## Point defects in crystals that contain aluminium, change in volume per atom, substitution energy and distance to the site's neighbours

We ran r2SCAN calculations in the unnamed plane-wave code for 9 point defects in crystals that contain aluminium. The table gives the resulting change in volume per atom, substitution energy and distance to the site's neighbours for each of them.

```
crystal,crystal structure,defect,change in volume (%),substitution energy (eV),mean distance to neighbours (Å)
Ti3AlC,Pm-3m,"Sn-doped, cell of 35 atoms",0.60,-0.009,2.9949
HfAl2,P6_3/mmc,"Ta-doped, cell of 36 atoms",-0.83,0.742,3.0848
YAl2,cubic Laves,"La-doped, cell of 24 atoms",1.40,0.377,3.3354
Al12CuRu,Amm2,"Cd-doped, cell of 56 atoms",0.83,0.643,2.9194
Al5Mo,R-3c,"Nb-doped, cell of 48 atoms",0.63,-0.181,2.7977
AlPd,CsCl type,"Ni-doped, cell of 32 atoms",-1.00,0.625,2.5682
Al5As2P3,I-4m2,"Si-doped, cell of 50 atoms",-0.64,2.089,2.3714
Ti4TaAl2C3,R3m,"Cl-doped, cell of 40 atoms",1.20,1.531,2.2903
Al2GaP3,P3m1,"Cd-doped, cell of 24 atoms",1.72,1.717,2.5189
```

For these crystals, the change in volume per atom and the substitution energy appear to be unrelated. Looking at the change in volume per atom column, the values range from -1.00 % for Ni-doped AlPd up to 1.72 % for Cd-doped Al2GaP3.

These are neutral defects. Their energies are calculated for atoms exchanged with the pure elements.